The following values of lattice parameter a and band gap for 7 crystals of space group R32 are calculated, not measured. The calculations used TPSS as implemented in VASP 6.6.1. No calculation is needed for the mean atomic mass, which is determined by the formula.

| crystal | mean atomic mass (u) | a (Å) | band gap (eV) |
|---|---|---|---|
| Mg6AsP2Br3 | 44 | 8.057 | 0.899 |
| SrTi3O6 | 33 | 5.422 | 0.000 |
| Sc5AlN6 | 28 | 6.329 | 0.723 |
| V3S2 | 43 | 5.127 | 0.000 |
| ZrIn2PbO6 | 62 | 5.825 | 1.896 |
| Ni3S2 | 48 | 5.711 | 0.000 |
| Mg6As2PBr3 | 47 | 8.109 | 0.820 |

- The lattice parameter a ranges from 5.127 Å for V3S2 to 8.109 Å for Mg6As2PBr3.
- The lattice parameter a and the band gap tend to go up and down together across the table.
- The tendency does not hold for ZrIn2PbO6 and Mg6As2PBr3. Although ZrIn2PbO6 has a larger band gap (1.896 eV, against 0.820 eV for Mg6As2PBr3), its lattice parameter a of 5.825 Å is smaller than the 8.109 Å of Mg6As2PBr3.

These calculations say nothing about whether every crystal listed can be made, and some of them exist only on paper.